This table contains mean nearest-neighbour distance and minimum direct gap of 9 films that contain indium. The values come from PBE calculations run in GPAW.

```json
[
  {"crystal": "AlIn4As5(010)", "crystal structure": "Cm", "film": "6.5 Å", "mean nearest-neighbour distance (Å)": 2.590, "minimum direct gap (eV)": 0.79},
  {"crystal": "In2SbAs(100)", "crystal structure": "Pmn2_1", "film": "4.5 Å", "mean nearest-neighbour distance (Å)": 2.682, "minimum direct gap (eV)": 1.42},
  {"crystal": "LiInTe2(110)", "crystal structure": "I-42d", "film": "11.5 Å", "mean nearest-neighbour distance (Å)": 2.758, "minimum direct gap (eV)": 1.65},
  {"crystal": "ScInS3(10-10)", "crystal structure": "P6_3/mmc", "film": "10.8 Å", "mean nearest-neighbour distance (Å)": 2.522, "minimum direct gap (eV)": 0.97},
  {"crystal": "In2AsP(11-20)", "crystal structure": "R3m", "film": "8.6 Å", "mean nearest-neighbour distance (Å)": 2.580, "minimum direct gap (eV)": 1.00},
  {"crystal": "Ga3InAs4(010)", "crystal structure": "Cm", "film": "8.3 Å", "mean nearest-neighbour distance (Å)": 2.494, "minimum direct gap (eV)": 1.23},
  {"crystal": "InBP2(11-20)", "crystal structure": "P3m1", "film": "7.3 Å", "mean nearest-neighbour distance (Å)": 2.100, "minimum direct gap (eV)": 1.00},
  {"crystal": "YInP2(11-20)", "crystal structure": "R-3m", "film": "8.0 Å", "mean nearest-neighbour distance (Å)": 2.619, "minimum direct gap (eV)": 0.37},
  {"crystal": "In2TeC(11-20)", "crystal structure": "R3m", "film": "4.0 Å", "mean nearest-neighbour distance (Å)": 2.312, "minimum direct gap (eV)": 1.25}
]
```

In this table, mean nearest-neighbour distance and minimum direct gap appear unrelated.